VASP was used with PBE to calculate the volume per atom, density and maximum atomic spin moment of 10 crystals that contain lanthanum. The table gives the results. PBE tends to overestimate volumes a little. This makes the densities slightly low. The calculations cover crystals that may not all be makeable. Some exist only on paper.

```
crystal	structure	volume per atom (Å³)	density (g/cm³)	max. spin moment of an atom (μB)
La2MnAlO6	R-3	11.72	6.454	3.57
LaFe2SbO6	R3	12.03	6.464	3.54
LaNdAl2Si2	Imm2	22.39	4.861	3.11
LaYV2O6	P4/mmm	11.55	6.119	1.11
LaTiO3	P-3m1	13.38	5.829	0.89
LaY2TiO6	P3m1	13.50	5.667	0.87
La2AlNiO6	R-3	11.40	6.693	0.80
LaScRu2O6	R3	12.23	6.542	0.79
LaTi2BiO6	P4/mmm	12.56	7.137	0.16
LaYTi2O6	P-3m1	13.67	5.097	0.15
```

LaNdAl2Si2 has the largest volume per atom in the table, at 22.39 Å³. La2AlNiO6 has the smallest, at 11.40 Å³. Where the volume per atom is larger, the density is mostly lower. LaTi2BiO6 is an exception. Its volume per atom is larger than that of LaYV2O6, 12.56 Å³ against 11.55 Å³. Yet its density is higher, 7.137 g/cm³ against 6.119 g/cm³. Compared with LaYV2O6, LaTi2BiO6 gives each atom more room. It is nevertheless the denser crystal. Its atoms are heavier, at 54 u on average against 43 u. Density depends on mean atomic mass and volume per atom, and here the mass dominates. LaScRu2O6 and La2MnAlO6 form another exception. LaScRu2O6 has the larger volume per atom, 12.23 Å³ against 11.72 Å³. Its density is nonetheless higher, 6.542 g/cm³ against 6.454 g/cm³.